### Overview of effective electron mass, minimum direct gap and formation energy for crystals that contain hafnium

Here we collect 12 crystals that contain hafnium and their effective electron mass, minimum direct gap and formation energy. Every value was calculated with PBEsol, using the unnamed code.

```
crystal     structure  electron mass (mₑ)  minimum direct gap (eV)  formation energy (eV/atom)
HfC            P6_3mc               0.407                     0.59                      −0.319
HfSiSn2O8          P2               0.319                     2.48                      −2.354
Hf2SiPbO8        P3m1               0.548                     1.26                      −2.356
HfTiSn2O6        Pmm2               0.314                     1.54                      −2.429
HfZnO3            R-3               0.387                     4.15                      −2.607
BaSrHfSnO6     P4/nmm               0.311                     2.56                      −2.853
MgHfO3           P4mm               0.397                     2.33                      −2.870
BaHf2SnO6      P4/mmm               0.632                     2.93                      −2.926
BaHfAl2O6         R32               0.541                     3.25                      −2.965
Hf2NbGaO8         I-4               1.495                     3.30                      −2.970
HfSiO4          P-6m2               0.655                     4.87                      −3.041
Sr2ZrHfO6        I4/m               0.672                     3.90                      −3.393
```

Of all crystals in the table, HfC has the highest formation energy (−0.319 eV/atom) and Sr2ZrHfO6 the lowest formation energy (−3.393 eV/atom). On the whole, the formation energy and the minimum direct gap move in opposite directions: a higher formation energy tends to come with a smaller minimum direct gap. HfZnO3 and BaHf2SnO6 do not follow this. The formation energy of HfZnO3 is higher (−2.607 eV/atom versus −2.926 eV/atom), but its minimum direct gap of 4.15 eV is larger than the 2.93 eV of BaHf2SnO6.